# On the elastic constant C44, mean nearest-neighbour distance and bulk modulus of crystals of three elements

For 6 crystals of three elements, the elastic constant C44, mean nearest-neighbour distance and bulk modulus were computed with the unnamed code using PBEsol+D3(BJ)-ATM. The values are collected in the table below.

| crystal | C44 (GPa) | mean nearest-neighbour distance (Å) | bulk modulus (GPa) |
|---|---|---|---|
| NaMgAs (P4/nmm) | 17 | 2.7353 | 39.1 |
| NaMgP (P4/nmm) | 19 | 2.6547 | 43.4 |
| CaMg2Bi2 (P-3m1) | 30 | 2.9487 | 42.2 |
| CaMg2Sb2 (P-3m1) | 34 | 2.8804 | 46.8 |
| ZrGeO4 (I-4m2) | 38 | 1.9239 | 184.9 |
| Al3AsP2 (P3m1) | 38 | 2.3645 | 85.9 |

Where the elastic constant C44 is higher, the bulk modulus is usually higher too. Counter to this trend, the elastic constant C44 of CaMg2Bi2 (30 GPa) is higher than that of NaMgP (19 GPa), and yet the bulk modulus of CaMg2Bi2 (42.2 GPa) is lower than that of NaMgP (43.4 GPa).